Listed: density of states near the Fermi level, work function and surface energy of 8 films that contain hafnium, computed with PBE in VASP 6.6.1.

\begin{tabular}{lrrrrr}
\hline
crystal & crystal structure & film & DOS within 0.2 eV of the Fermi level (states/eV per atom) & work function (eV) & surface energy (J/m²) \\
\hline
Zr2Hf3(001) & C2/m & 14.5 Å & 1.3 & 3.7 & 1.8 \\
Zr2HfN3(001) & Immm & 14.6 Å & 0.4 & 2.9 & 2.5 \\
Hf3Ti2N5(100) & C2/m & 9.1 Å & 0.5 & 4.1 & 2.5 \\
HfNbO4(001) & P2\_1/c & 5.3 Å & 0.4 & 4.3 & 1.0 \\
ZrHf3N4(11-20) & R-3m & 4.8 Å & 0.7 & 3.6 & 2.7 \\
ZrHf2MoC4(010) & C2/m & 6.5 Å & 0.4 & 3.6 & 2.9 \\
HfTiH4(11-20) & R-3m & 8.2 Å & 0.5 & 3.1 & 1.6 \\
HfWC(11-20) & P3m1 & 4.7 Å & 0.6 & 3.5 & 2.8 \\
\hline
\end{tabular}

The density of states near the Fermi level and the work function vary independently of each other in this set, as far as can be seen.